## Crystals of space group I4/mmm that contain antimony: formation energy and mean nearest-neighbour distance

All values in the table below are results of calculations with PET-OMAD-S in UPET 0.3.1. They give the formation energy and mean nearest-neighbour distance of 9 crystals of space group I4/mmm that contain antimony.

```
crystal,formation energy (eV/atom),mean nearest-neighbour distance (Å)
Ca2Sb,-0.92,3.171
BaCaPd4Sb4,-0.62,2.845
InAu3Sb2,-0.04,2.787
Zr2Sb,-0.72,2.900
Zr4Sb4C,-0.01,2.631
LaScSb,-0.88,3.101
Mg2Sb,-0.31,2.928
LiAu2Sb2,-0.06,2.894
Ba2Sb,-0.86,3.530
```

Of all crystals listed, Zr4Sb4C has the highest formation energy (−0.01 eV/atom) and Ca2Sb the lowest (−0.92 eV/atom). A higher formation energy goes, as a rule, with a smaller mean nearest-neighbour distance. The tendency does not hold for Mg2Sb and BaCaPd4Sb4. With a formation energy of −0.31 eV/atom, Mg2Sb exceeds BaCaPd4Sb4 (−0.62 eV/atom), but the mean nearest-neighbour distance of Mg2Sb, 2.928 Å, is larger than that of BaCaPd4Sb4, 2.845 Å.